For 6 hydrogen interstitials, the maximum atomic spin moment and maximum shift of a host atom were calculated with rev-vdW-DF2, using VASP. The results are given in the following table.

| crystal | crystal structure | defect | max. spin moment of an atom (μB) | max. shift of a host atom (Å) |
|---|---|---|---|---|
| FeI2 | CdI2 type | H interstitial, cell of 25 atoms | 3.3 | 0.754 |
| C | R-3m | H interstitial, cell of 37 atoms | 0.3 | 0.081 |
| FeRuCl6 | P-31m | H interstitial, cell of 25 atoms | 3.5 | 0.335 |
| CrTe2 | P-3m1 | H interstitial, cell of 28 atoms | 2.7 | 0.134 |
| NiPO3 | C2/m | H interstitial, cell of 31 atoms | 1.5 | 0.725 |
| Sc2Ge2Te5 | P-3m1 | H interstitial, cell of 37 atoms | 0.2 | 0.120 |

Of all entries, the H interstitial in FeRuCl6 has the largest maximum atomic spin moment (3.5 μB) and the H interstitial in Sc2Ge2Te5 the smallest (0.2 μB). As a tendency, the crystals whose maximum atomic spin moment is larger also show a larger maximum shift of a host atom. An exception is found in the H interstitial in C and the H interstitial in Sc2Ge2Te5: the maximum atomic spin moment of the H interstitial in C is larger (0.3 μB against 0.2 μB), but its maximum shift of a host atom of 0.081 Å is smaller than the 0.120 Å of the H interstitial in Sc2Ge2Te5.